The table below lists 6 point defects in crystals that contain silicon with their density of states near the Fermi level, change in volume per atom and substitution energy. All of these values come from HSE06 calculations run in the unnamed plane-wave code.

```
crystal	crystal structure	defect	DOS within 0.4 eV of the Fermi level (states/eV per atom)	change in volume (%)	substitution energy (eV)
Zr5Si3	P6_3/mcm	Ta-doped, cell of 32 atoms	0.38	-0.935	0.26
CaAl8Au4Si	P4mm	Pt-doped, cell of 28 atoms	0.25	-0.562	-1.35
FeCo2Si	Heusler	Pb-doped, cell of 32 atoms	0.12	3.478	3.42
CoSi2	fluorite	Ti-doped, cell of 24 atoms	0.21	3.590	1.18
TiTa2Si2	P4/mbm	Al-doped, cell of 30 atoms	0.22	0.628	0.95
Si4GeC2	R3m	As-doped, cell of 42 atoms	0.14	0.198	0.04
```

Of all the crystals here, Pb-doped FeCo2Si has the highest substitution energy, at 3.42 eV, and Pt-doped CaAl8Au4Si has the lowest, at -1.35 eV. Roughly speaking, the crystals that have the larger change in volume per atom are also the ones with the higher substitution energy, though there are exceptions. Pt-doped CaAl8Au4Si and Ta-doped Zr5Si3 go against the trend. Pt-doped CaAl8Au4Si has the larger change in volume per atom of the two (-0.562 % versus -0.935 %), but its substitution energy of -1.35 eV is lower than the 0.26 eV we get for Ta-doped Zr5Si3.

Each defect is neutral, and its energy is given for atoms exchanged with the pure elements.